## Listing of surface energy and band gap for films with (001) faces that contain oxygen

The table lists surface energy and band gap for 9 films with (001) faces that contain oxygen, calculated with PBE in GPAW 26.7.0 with local orbitals.

| crystal | crystal structure | film | surface energy (J/m²) | band gap (eV) |
|---|---|---|---|---|
| ZrSnO4(001) | I4_1/amd | 5.2 Å | 1.81 | 0.00 |
| ZnSnO3(001) | C2/m | 7.7 Å | 0.85 | 1.60 |
| TiO2(001) | I4_1/amd | 4.9 Å | 1.07 | 1.68 |
| Si3GeO8(001) | Immm | 9.2 Å | 1.20 | 1.96 |
| GeO2(001) | P4_32_12 | 7.3 Å | 1.42 | 2.05 |
| SiGeN2O(001) | P2_1 | 9.7 Å | 1.45 | 2.53 |
| WPbO4(001) | I4_1/a | 9.2 Å | 0.31 | 3.10 |
| ZrO2(001) | P2_1/c | 10.6 Å | 1.51 | 3.71 |
| ZrSiO4(001) | I4_1/a | 10.6 Å | 1.04 | 3.76 |

The largest band gap belongs to ZrSiO4(001) (3.76 eV), the smallest to ZrSnO4(001) (0.00 eV). Knowing the band gap of a crystal here says little about its surface energy.